Table: surface energy and density of states near the Fermi level of films that contain titanium

The table lists surface energy and density of states near the Fermi level for 8 films that contain titanium, calculated with PBE in FLEUR.

```
crystal,crystal structure,film,surface energy (J/m²),DOS within 0.2 eV of the Fermi level (states/eV per atom)
Hf2TiCN2(001),I4/mmm,13.7 Å,0.961,0.292
TiWN2(10-10),P-3m1,9.9 Å,1.114,0.368
TiH2(111),fluorite,15.3 Å,1.290,0.691
TiGa3(100),I4/mmm,3.8 Å,1.377,0.868
TiSi(100),Pnma,16.3 Å,2.340,0.516
TiMo2(010),Fmmm,11.4 Å,2.409,1.109
TiMo(100),Cmmm,14.3 Å,2.449,1.321
TiRu(110),CsCl type,6.5 Å,2.588,0.757
```

Of all entries, TiMo(100) has the highest density of states near the Fermi level at 1.321 states/eV per atom, while Hf2TiCN2(001) has the lowest at 0.292 states/eV per atom. Where the density of states near the Fermi level is higher, the surface energy is higher in most cases. The comparison between TiMo2(010) and TiRu(110) breaks the pattern. The density of states near the Fermi level is 1.109 states/eV per atom for TiMo2(010) and 0.757 states/eV per atom for TiRu(110), but the surface energy of TiMo2(010), 2.409 J/m², is lower than the 2.588 J/m² found for TiRu(110).